For 9 crystals of space group P31m the lattice parameter a, band gap and formation energy were computed with PBEsol+D3, using SIESTA 5.4.2, and the results are listed below. The mean atomic mass in the table is not a calculated result. It follows directly from the formula.

| crystal | a (Å) | mean atomic mass (u) | band gap (eV) | formation energy (eV/atom) |
|---|---|---|---|---|
| Cd6SeS5 | 7.1551 | 76.14 | 1.24 | −0.6913 |
| ZnCd5SeS5 | 7.0442 | 72.23 | 1.29 | −0.6950 |
| AlGa3In2N6 | 5.6886 | 45.82 | 1.30 | −0.7188 |
| Al5InAs6 | 7.0196 | 58.27 | 1.58 | −0.4067 |
| Al5InN6 | 5.4950 | 27.81 | 3.20 | −1.4299 |
| Al5InSb6 | 7.5870 | 81.69 | 0.94 | −0.1035 |
| Al2Ga3InN6 | 5.5606 | 38.50 | 2.18 | −0.9993 |
| Al5InP6 | 6.7587 | 36.30 | 1.75 | −0.4989 |
| Cd6Se5S | 7.3628 | 91.78 | 0.85 | −0.5607 |

If you compare mean atomic masses and lattice parameters a, the crystals with the higher mean atomic masses mostly also have the larger lattice parameters a. The trend does not hold everywhere. AlGa3In2N6 has a higher mean atomic mass than Al5InP6 (45.82 u vs. 36.30 u), and still its lattice parameter a (5.6886 Å) is smaller than that of Al5InP6 (6.7587 Å). Splitting the table helps here: the 3 crystals that contain nitrogen average 5.5814 Å in lattice parameter a, the others 7.1546 Å. The largest lattice parameter a in the table belongs to Al5InSb6 (7.5870 Å), and the smallest to Al5InN6 (5.4950 Å). One thing to be aware of is that PBEsol+D3 band gaps are usually smaller than measured band gaps.